Computed mean nearest-neighbour distance and maximum zone-centre phonon frequency without LO shift for crystals of four elements

The table collects the calculated mean nearest-neighbour distance and maximum zone-centre phonon frequency without LO shift of 14 crystals of four elements, obtained with PBEsol as implemented in VASP 6.6.1.

| crystal | structure | mean nearest-neighbour distance (Å) | max. phonon at Γ, no LO shift (cm⁻¹) |
|---|---|---|---|
| InAgHg2Te4 | I-42m | 2.77 | 160.59 |
| Cd2Pb2TeS3 | R3m | 2.68 | 276.44 |
| MgZn3SeS3 | P3m1 | 2.35 | 363.51 |
| Al5CoNi2Rh2 | C2/m | 2.48 | 380.56 |
| CsNa2CuS2 | P4mm | 2.57 | 380.68 |
| Al2GaSb2P | Cm | 2.47 | 404.79 |
| GaBSbAs | Pmm2 | 2.28 | 560.52 |
| MgZn2CdO4 | P3m1 | 1.99 | 586.54 |
| YSc2InN4 | Cm | 2.27 | 599.41 |
| YSc2InN4 | Cmmm | 2.30 | 621.44 |
| ScIn3Cu4O8 | P2/m | 1.91 | 718.77 |
| CaTi2PbO6 | I-42m | 2.07 | 796.29 |
| Mg2ZrHfO6 | Fm-3m | 2.19 | 928.58 |
| Cd2MoSiO7 | Cm | 1.80 | 942.79 |

The mean nearest-neighbour distance is largest for InAgHg2Te4 (2.77 Å) and smallest for Cd2MoSiO7 (1.80 Å). In most cases, the maximum zone-centre phonon frequency without LO shift is lower where the mean nearest-neighbour distance is larger. An exception to this tendency is provided by CsNa2CuS2 and MgZn3SeS3: CsNa2CuS2 has the larger mean nearest-neighbour distance of the two (2.57 Å against 2.35 Å), yet its maximum zone-centre phonon frequency without LO shift (380.68 cm⁻¹) is higher than that of MgZn3SeS3 (363.51 cm⁻¹).